The following table gives calculated values for the band gaps of 8 crystals that contain scandium. The calculations were carried out in ABINIT 10.8.3 with G0W0@PBE. These calculations start from crystal structures that had been relaxed with PBE. We should point out that the mean atomic mass is simply obtained from the formula and was not calculated.

```
crystal	band gap (eV)	mean atomic mass (u)
ScNiSb (half-Heusler)	0.76	75.14
LaScO3 (cubic perovskite)	3.54	46.37
ScGaInN3 (P3m1)	1.34	45.25
YScN2 (P3m1)	2.22	40.47
ScAlInN3 (P3m1)	2.72	38.13
ScF3 (Fm-3m)	6.10	25.49
ScF3 (ReO3 type)	10.92	25.49
LiScO2 (P-6m2)	5.29	20.97
```

- In most cases, a crystal whose band gap is larger has a mean atomic mass that is lower.
- The tendency does not hold for every pair. Compare LaScO3 and YScN2: LaScO3 has the larger band gap (3.54 eV against 2.22 eV), while its mean atomic mass is higher (46.37 u against 40.47 u).
- The band gap ranges from 0.76 eV for ScNiSb to 10.92 eV for ScF3 (ReO3 type).